We calculated the band gaps of 7 crystals of space group Pmc2_1 with SCAN in GPAW. The table reports the results. A separate relaxation with r2SCAN supplied the crystal structures. The formula alone fixes the mean atomic mass listed in the table.

| crystal | mean atomic mass (u) | band gap (eV) |
|---|---|---|
| WSnO5 | 54.65 | 0.99 |
| ZnGaNO | 41.28 | 1.63 |
| ZnAlNO | 30.59 | 2.45 |
| PdPtSiGe | 100.55 | 0.00 |
| ZnInNO | 52.55 | 0.41 |
| CaF2 | 26.02 | 6.96 |
| HfWO5 | 63.19 | 1.18 |

Where the band gap is larger, the mean atomic mass is usually lower. One exception is HfWO5. Its band gap of 1.18 eV exceeds the 0.41 eV of ZnInNO, but its mean atomic mass (63.19 u) is higher than that of ZnInNO (52.55 u). The band gap ranges from 0.00 eV for PdPtSiGe to 6.96 eV for CaF2.